For this report I calculated the bulk modulus and Debye temperature of 11 crystals of space group Amm2 with PET-OMat-S, using UPET, and the results are collected in the table. I did not calculate the mean atomic mass, since it can be worked out from the chemical formula alone.

| crystal | bulk modulus (GPa) | mean atomic mass (u) | elastic Debye temperature (K) |
|---|---|---|---|
| CuAuPt4Sn2 | 155 | 160 | 184 |
| Zn3GaNi3As | 114 | 65 | 272 |
| Zr2TeSe | 96 | 97 | 330 |
| Zr4Ta2NiGe2 | 140 | 103 | 340 |
| Al3NiCuPt | 151 | 66 | 349 |
| TaReMoP3 | 210 | 93 | 457 |
| MnFeCoNi9 | 177 | 58 | 483 |
| TiAl2CoNi2 | 157 | 46 | 495 |
| TiMoSi3Ge | 157 | 50 | 584 |
| TaNb2CN2 | 305 | 68 | 654 |
| NbMnB2 | 237 | 42 | 742 |

At the top of the range for bulk modulus is TaNb2CN2 with 305 GPa, and at the bottom is Zr2TeSe with 96 GPa. Crystals with a higher Debye temperature mostly have a higher bulk modulus as well, though this is a tendency and not a strict rule. An example that breaks the pattern is TiMoSi3Ge compared with TaReMoP3. Its Debye temperature (584 K) is higher than that of TaReMoP3 (457 K), and still its bulk modulus (157 GPa) is lower than the 210 GPa of TaReMoP3. The 3 crystals that contain tantalum have a mean bulk modulus of 218 GPa, while the others have a mean of 156 GPa.

These results do not show that each crystal can be made. Some of them exist only on paper.